## Films that contain indium: calculated minimum direct gap, surface energy, mean nearest-neighbour distance and ionisation energy

Calculations with PBE in the unnamed code yielded the minimum direct gap, surface energy, mean nearest-neighbour distance and ionisation energy of 8 films that contain indium, which are listed below.

```
crystal,crystal structure,film,minimum direct gap (eV),surface energy (J/m²),mean nearest-neighbour distance (Å),ionisation energy (eV)
GaInN2(11-20),R3m,8.5 Å,0.61,1.24,1.98,5.22
In3AsP2(11-20),P3m1,4.3 Å,1.73,0.42,2.54,5.31
Sc4InN5(110),I4/mmm,6.8 Å,1.03,1.05,2.21,3.83
GaInSbP(11-20),R3m,8.6 Å,0.86,0.23,2.53,4.80
GaIn3N4(010),Cm,7.0 Å,0.73,1.22,2.02,5.40
YInB2N4(010),Cm,5.8 Å,0.84,0.43,1.63,4.35
GaInAsP(11-20),R3m,8.3 Å,1.20,0.55,2.44,5.12
AlGa2In2Sb5(11-20),R3m,6.8 Å,0.50,0.41,2.74,4.66
```

Among the crystals considered, AlGa2In2Sb5(11-20) has the largest mean nearest-neighbour distance (2.74 Å) and YInB2N4(010) the smallest (1.63 Å). The surface energy tends to be lower where the mean nearest-neighbour distance is larger, although the trend is not strict. Not all crystals follow this pattern. The mean nearest-neighbour distance is larger for Sc4InN5(110) (2.21 Å) than for YInB2N4(010) (1.63 Å), whereas the surface energy of Sc4InN5(110) (1.05 J/m²) is higher than that of YInB2N4(010) (0.43 J/m²).